Values of density of states near the Fermi level, work function and surface energy were calculated for 12 films that contain tungsten using PBEsol in Quantum ESPRESSO and are tabulated here.

| crystal | crystal structure | film | DOS within 0.2 eV of the Fermi level (states/eV per atom) | work function (eV) | surface energy (J/m²) |
|---|---|---|---|---|---|
| WMo(110) | Cmme | 5.1 Å | 1.04 | 4.3 | 3.45 |
| Ti2NbW3C6(010) | C2/m | 4.6 Å | 0.51 | 4.3 | 3.33 |
| WMoN(110) | Imma | 7.4 Å | 0.59 | 4.4 | 3.03 |
| TiW2(11-20) | CdI2 type | 4.4 Å | 1.41 | 4.6 | 2.95 |
| HfCoW(110) | Fmmm | 8.5 Å | 1.03 | 4.3 | 2.79 |
| NiPtW(100) | Imm2 | 5.4 Å | 0.69 | 5.0 | 2.79 |
| TaVWSi6(110) | I4mm | 4.5 Å | 0.66 | 4.5 | 2.30 |
| Ta4WC5(010) | Immm | 4.4 Å | 0.42 | 3.6 | 1.88 |
| WGe2(001) | I4/mmm | 8.2 Å | 0.64 | 4.6 | 1.76 |
| TaWN2(100) | Pmn2_1 | 9.2 Å | 0.40 | 3.9 | 1.59 |
| WO2(001) | P4_2/mnm | 5.3 Å | 0.19 | 3.9 | 1.53 |
| ZrWN2(11-20) | P-6m2 | 3.6 Å | 0.53 | 3.1 | 1.52 |

In general, a higher density of states near the Fermi level goes with a larger work function in this table. The tendency does not hold for WMo(110) and WGe2(001). Although WMo(110) has a higher density of states near the Fermi level (1.04 states/eV per atom against 0.64 states/eV per atom), its work function is smaller (4.3 eV against 4.6 eV). At 1.41 states/eV per atom, the density of states near the Fermi level of TiW2(11-20) is the highest in the set. The density of states near the Fermi level of WO2(001), 0.19 states/eV per atom, is the lowest.